### Calculated longitudinal speed of sound and elastic constant C11 for crystals that contain bromine

The table below lists the longitudinal speed of sound and elastic constant C11 of 14 crystals that contain bromine, all calculated with PBEsol in VASP 6.6.1.

```
crystal           structure  longitudinal speed of sound (km/s)  C11 (GPa)
CsGeBr3                 R3m                               2.671         35
InBr              CsCl type                               2.656         39
Sc3C2Br               P-3m1                               6.851        244
K2BrClO6                R3m                               3.435         43
Cu3AgBr4              P-43m                               3.303         56
CsSnI2Br             P4/mmm                               2.643         46
CuBr              rock salt                               3.666         90
Ca3AsBr3              Pm-3m                               4.429         90
CsSnBr3    cubic perovskite                               2.884         53
Li3BrCl2             I4/mmm                               4.749         62
Li2CuBr3              P-3m1                               3.535         60
CsAuBr3              I4/mmm                               2.135         32
Cs2TeBr6              Fm-3m                               2.114         18
CsPbBrCl2            P4/mmm                               2.894         58
```

The highest elastic constant C11 in the table belongs to Sc3C2Br (244 GPa). The lowest belongs to Cs2TeBr6 (18 GPa). In most rows, the elastic constant C11 is higher when the longitudinal speed of sound is higher. This is a tendency rather than a strict rule. An exception appears with CsGeBr3 and CsSnI2Br. Although CsGeBr3 has the higher longitudinal speed of sound (2.671 km/s against 2.643 km/s), its elastic constant C11 of 35 GPa is lower than the 46 GPa of CsSnI2Br.

Keep in mind that some of these crystals exist only on paper, and calculations of this kind cannot tell us whether all of them can be made.